## Computed Poisson's ratio, longitudinal speed of sound and elastic constant C12 for a set of crystals of space group P-6m2

The table lists the Poisson's ratio, longitudinal speed of sound and elastic constant C12 of 11 crystals of space group P-6m2, calculated with PBEsol in VASP 6.6.1.

```
crystal	Poisson's ratio	longitudinal speed of sound (km/s)	C12 (GPa)
Pt3Ru5	0.35	5.33	206.2
TaVC2	0.30	6.95	187.2
Ta2AsP	0.24	5.55	115.8
MgZnSe2	0.36	4.25	65.0
SiSn	0.25	4.93	37.9
BaAlSi	0.20	5.12	35.5
RbSrCO3F	0.29	4.71	34.0
BaAlSn	0.21	4.03	31.3
BaAlGe	0.20	4.48	30.5
KSn2AsBr2	0.32	3.25	24.8
Tl3IBr2	0.37	2.02	16.7
```

The elastic constant C12 ranged from 16.7 GPa for Tl3IBr2 to 206.2 GPa for Pt3Ru5. A tendency was seen for the elastic constant C12 to be higher in crystals with a higher longitudinal speed of sound. An exception was BaAlSi, whose longitudinal speed of sound of 5.12 km/s exceeded the 4.25 km/s of MgZnSe2, while its elastic constant C12 of 35.5 GPa was lower than the 65.0 GPa of MgZnSe2. In the series BaAlSi 35.5 GPa, BaAlGe 30.5 GPa, BaAlSn 31.3 GPa, where only one element changed down a group, the elastic constant C12 did not change monotonically.